## Results for point defects in crystals that contain zinc: change in volume per atom and distance to the site's neighbours

Calculated values of change in volume per atom and distance to the site's neighbours are given below for 17 point defects in crystals that contain zinc. All were obtained with MACE-MPA-0 in MACE 0.3.16.

\begin{tabular}{lrrrr}
\hline
crystal & crystal structure & defect & change in volume (\%) & mean distance to neighbours (Å) \\
\hline
MgZnGeO4 & C2/m & 6.25\% N & 0.41 & 1.75 \\
MgZnO2 & Pmc2\_1 & 25\% Ga & 1.63 & 1.92 \\
ZnAlGaS4 & I-4 & B-doped, cell of 35 atoms & -3.26 & 1.98 \\
MgZn3Cd2O6 & P3m1 & Ag-doped, cell of 36 atoms & 1.73 & 2.28 \\
ZnSnO3 & C2/m & Bi-doped, cell of 30 atoms & 1.51 & 2.29 \\
Zn5Se2S3 & I-4m2 & Al-doped, cell of 50 atoms & -0.29 & 2.30 \\
Zn6SeS5 & Cm & P-doped, cell of 24 atoms & 0.67 & 2.30 \\
MgZnCdS3 & P3m1 & Ga-doped, cell of 36 atoms & -1.91 & 2.32 \\
Mg3Zn2O5 & Immm & 20\% As & 27.81 & 2.69 \\
MnZn4Se5 & R3m & 20\% Br & 0.92 & 2.70 \\
Sr2ZnSb2 & Ibam & Sn-doped, cell of 30 atoms & 0.04 & 2.77 \\
Zn5Cd & P-6m2 & Al-doped, cell of 24 atoms & 0.44 & 2.80 \\
ZnPt3 & Cu3Au type & Au-doped, cell of 32 atoms & 0.48 & 2.80 \\
ZnCdTeSe & R3m & Cl-doped, cell of 28 atoms & 0.20 & 2.81 \\
Zn3Al5 & P2/m & 16.7\% Mg & 2.43 & 2.89 \\
ZnCdTe2 & R3m & 6.25\% I & 1.39 & 3.05 \\
YZn & CsCl type & Cu-doped, cell of 32 atoms & -0.37 & 3.06 \\
\hline
\end{tabular}

Values of the change in volume per atom range from -3.26 % for B-doped ZnAlGaS4 to 27.81 % for Mg3Zn2O5 with 20% As. A clear connection between the distance to the site's neighbours and the change in volume per atom is not apparent in these data. Although the distance to the site's neighbours is almost equal for Mg3Zn2O5 with 20% As and MnZn4Se5 with 20% Br (2.69 Å against 2.70 Å), the change in volume per atom differs clearly, at 27.81 % and 0.92 %. If the table is divided, the 5 crystals that contain oxygen give a mean change in volume per atom of 6.62 %, and the others give 0.06 %.